The table below lists the density and minimum optical phonon frequency of 14 crystals of space group P2/m, all calculated with SevenNet-0 in SevenNet 0.13.0.

```
crystal,density (g/cm³),min. optical phonon at Γ (cm⁻¹)
Li2ScVO4,3.6,-34.5
TiV3O8,4.4,-102.8
MgPbB4C4,4.6,16.8
Nb3VO8,5.2,56.4
Sn6SeS5,5.2,-97.4
LaScO3,5.4,-126.6
AlGaCu2O4,5.5,54.8
CrMoSe2C2,6.2,-65.9
Hf2GeSnO8,7.9,80.1
ZrNb7,8.2,54.6
FeCo3,9.1,98.3
Zr2HfN3,9.2,69.6
CoNi2Pt,12.6,75.7
NbW2Mo,13.9,75.7
```

The density and the minimum optical phonon frequency tend to rise together: a higher density mostly goes with a higher minimum optical phonon frequency. Compare LaScO3 with Li2ScVO4. The density is 5.4 g/cm³ for LaScO3 and 3.6 g/cm³ for Li2ScVO4, so LaScO3 has the higher density, but its minimum optical phonon frequency is lower: -126.6 cm⁻¹ against -34.5 cm⁻¹. The tendency fails too for CrMoSe2C2 relative to Nb3VO8. The density of CrMoSe2C2 is higher (6.2 g/cm³ and 5.2 g/cm³ respectively), but its minimum optical phonon frequency is lower (-65.9 cm⁻¹ and 56.4 cm⁻¹ respectively).

Imaginary frequencies are written as negative numbers in this table. Such a frequency indicates that the structure, as set up here, is not stable. Bear in mind that such calculations say nothing about whether each of these crystals can be made. Some are known only on paper.